What follows are the calculated mean nearest-neighbour distance and surface energy of 8 films with (0001) faces. The method was PET-OMat-S, and the program was UPET.

| crystal | crystal structure | film | mean nearest-neighbour distance (Å) | surface energy (J/m²) |
|---|---|---|---|---|
| SiO2(0001) | P3_121 | 12.7 Å | 1.61 | 2.24 |
| In2O3(0001) | R-3c | 4.9 Å | 2.05 | 1.08 |
| CrSi2(0001) | P6_222 | 6.4 Å | 2.45 | 1.74 |
| Ni(0001) | hcp | 14.1 Å | 2.47 | 1.95 |
| In3Ni2(0001) | P-3m1 | 5.4 Å | 2.66 | 0.86 |
| Te(0001) | P3_221 | 13.9 Å | 2.85 | 0.40 |
| Ag2Au(0001) | CdI2 type | 21.7 Å | 2.92 | 0.78 |
| Lu(0001) | hcp | 13.7 Å | 3.36 | 0.87 |

- SiO2(0001) has the highest surface energy in the table. The lowest belongs to Te(0001).
- Look down the table, and a pattern appears. A higher surface energy generally goes with a smaller mean nearest-neighbour distance.
- The tendency does not hold for Ni(0001) and In2O3(0001). Of the two, Ni(0001) has the higher surface energy, at 1.95 J/m² compared with 1.08 J/m². But its mean nearest-neighbour distance of 2.47 Å is larger than the 2.05 Å of In2O3(0001).